We report lattice parameter a and maximum zone-centre phonon frequency without LO shift of 7 crystals of space group Im-3m that contain nickel, all computed with PBEsol using VASP.

| crystal | a (Å) | max. phonon at Γ, no LO shift (cm⁻¹) |
|---|---|---|
| Al3Ni4Pt | 5.778 | 340 |
| TiAl3Ni4 | 5.785 | 353 |
| Al3Ni4Sn | 5.870 | 318 |
| NiAu4 | 5.688 | 289 |
| Al3InNi4 | 5.866 | 316 |
| Cd4Ni | 5.976 | 242 |
| Zn4Ni | 5.438 | 317 |

Across the table, the maximum zone-centre phonon frequency without LO shift gives little indication of the lattice parameter a. Extremes of maximum zone-centre phonon frequency without LO shift: TiAl3Ni4 at 353 cm⁻¹ and Cd4Ni at 242 cm⁻¹. Crystals that contain aluminium (4 in total) average 332 cm⁻¹ in maximum zone-centre phonon frequency without LO shift, the others 283 cm⁻¹.